### Computed ionisation energy, band gap and electron affinity of films with (010) faces

The table holds calculated ionisation energy, band gap and electron affinity. It covers 10 films with (010) faces. The method is AM05, and the program is SIESTA. The input structures had been relaxed with PBEsol.

```
crystal	crystal structure	film	ionisation energy (eV)	band gap (eV)	electron affinity (eV)
SnPb2TeSe2(010)	Imm2	12.4 Å	4.2	0.76	3.47
SrCaCd4Sb4(010)	C2/m	4.7 Å	4.4	1.48	2.90
Ba2TaBiO6(010)	C2/m	12.1 Å	4.8	2.71	2.13
CdHg2Te3(010)	Imm2	20.7 Å	4.9	0.57	4.31
BaAg2SnSe4(010)	I222	7.4 Å	5.2	1.47	3.72
MgSiN2(010)	Pna2_1	12.9 Å	5.3	3.15	2.16
AlGaIn3P5(010)	Cm	4.0 Å	5.4	1.94	3.49
TaNbO5(010)	Cm	9.6 Å	5.9	1.95	3.94
VTlO3(010)	Pbcm	11.0 Å	6.6	2.72	3.91
YTaO4(010)	P2/c	10.8 Å	7.4	4.07	3.30
```

The band gaps mostly follow the ionisation energies. A crystal with a higher ionisation energy usually has a larger band gap. CdHg2Te3(010) and SrCaCd4Sb4(010) are one exception to this. The ionisation energy of CdHg2Te3(010) is higher (4.9 eV against 4.4 eV). Its band gap is smaller (0.57 eV against 1.48 eV). BaAg2SnSe4(010) and Ba2TaBiO6(010) likewise break the pattern. The ionisation energy is higher for BaAg2SnSe4(010) (5.2 eV) than for Ba2TaBiO6(010) (4.8 eV). The band gap of BaAg2SnSe4(010) (1.47 eV) is still smaller than that of Ba2TaBiO6(010) (2.71 eV). BaAg2SnSe4(010) and MgSiN2(010) share almost the same ionisation energy: 5.2 eV against 5.3 eV. Their band gap differs clearly: 1.47 eV against 3.15 eV.